Summary of work function and net spin moment per atom in films with (110) faces

Using VASP with r2SCAN, we computed the work function and net spin moment per atom of 15 films with (110) faces. The table summarizes the results. Prior to these calculations, each structure was relaxed using PBEsol.

\begin{tabular}{lrrrr}
\hline
crystal & crystal structure & film & work function (eV) & net moment per atom (μB) \\
\hline
Mn2CoPd(110) & P4/mmm & 6.2 Å & 4.45 & 2.442 \\
FeCo(110) & – & 10 Å, Co at the surface & 4.92 & 2.351 \\
MnFe3NiPt(110) & P4mm & 5.4 Å & 4.66 & 2.349 \\
FeCo2Si(110) & Heusler & 5.9 Å & 4.81 & 1.400 \\
MnNiSb(110) & half-Heusler & 8.2 Å & 4.47 & 1.345 \\
CoNi(110) & P4/mmm & 5.1 Å & 4.63 & 1.325 \\
MnNi2Sb(110) & Heusler & 4.2 Å & 4.32 & 1.286 \\
Co2NiPd(110) & Pmmm & 4.2 Å & 4.96 & 1.281 \\
MnAu4(110) & I4/m & 9.1 Å & 4.86 & 0.901 \\
CoNiCu(110) & Imm2 & 10.1 Å & 4.89 & 0.819 \\
Ni(110) & fcc & 3.7 Å & 4.30 & 0.783 \\
NiPt(110) & P4/mmm & 9.5 Å & 5.25 & 0.640 \\
CoNiCu2(110) & Pmmm & 8.1 Å & 4.90 & 0.603 \\
AlCoCu(110) & half-Heusler & 7.7 Å & 4.25 & 0.556 \\
NiCu(110) & C2/m & 4.7 Å & 4.24 & 0.282 \\
\hline
\end{tabular}

No clear link between work function and net spin moment per atom appears in these data. The work function of MnFe3NiPt(110) is 4.66 eV and that of CoNi(110) is 4.63 eV, nearly equal, but the net spin moments per atom differ clearly, 2.349 μB versus 1.325 μB. Averaged over the 3 entries that contain iron, the net spin moment per atom is 2.033 μB. For the rest it is 1.022 μB.